This table records the maximum shift of a host atom and density of states near the Fermi level obtained for 12 point defects in crystals that contain iron. All values were calculated with PBEsol in VASP 6.6.1.

```
crystal,crystal structure,defect,max. shift of a host atom (Å),DOS within 0.4 eV of the Fermi level (states/eV per atom)
Fe2Co,R32,"Fe-on-Co antisite, cell of 24 atoms",0.01,1.51
Fe3Ni,Cu3Au type,"O interstitial, cell of 33 atoms",0.14,1.36
FePt,P4/mmm,"Fe vacancy, cell of 31 atoms",0.04,1.11
Fe,bcc,"Fe vacancy, cell of 31 atoms",0.06,1.01
FeNi3,Cu3Au type,"Ni-on-Fe antisite, cell of 32 atoms",0.00,0.96
FeCo,CsCl type,"Co vacancy, cell of 31 atoms",0.09,0.82
AlFe3H,Pm-3m,"Fe vacancy, cell of 39 atoms",0.36,0.74
Li2Fe2AsP,P4mm,"Li-on-P antisite, cell of 24 atoms",0.40,0.53
FeNiB2,C2/m,"N interstitial, cell of 25 atoms",0.32,0.50
BaAl9Fe2,P6/mmm,"Fe vacancy, cell of 23 atoms",0.09,0.41
Li3FeN2,Ibam,"Fe vacancy, cell of 23 atoms",0.41,0.34
Ba2NbFeO6,P4/mmm,"O vacancy (next to 1 Fe and 1 Nb), cell of 29 atoms",0.16,0.24
```

The calculated maximum shift of a host atom was largest for the Fe vacancy in Li3FeN2 (0.41 Å) and smallest for the Ni-on-Fe antisite in FeNi3 (0.00 Å). Maximum shift of a host atom and density of states near the Fermi level tended to move in opposite directions: where the maximum shift of a host atom was larger, the density of states near the Fermi level was mostly lower.

Against this tendency, the density of states near the Fermi level of the O interstitial in Fe3Ni (1.36 states/eV per atom) was higher than that of the Ni-on-Fe antisite in FeNi3 (0.96 states/eV per atom), even though its maximum shift of a host atom was larger (0.14 Å against 0.00 Å). The Fe vacancy in AlFe3H and the Fe vacancy in BaAl9Fe2 formed a further exception: the Fe vacancy in AlFe3H had the larger maximum shift of a host atom of the two (0.36 Å against 0.09 Å), yet its density of states near the Fermi level of 0.74 states/eV per atom was higher than the 0.41 states/eV per atom of the Fe vacancy in BaAl9Fe2.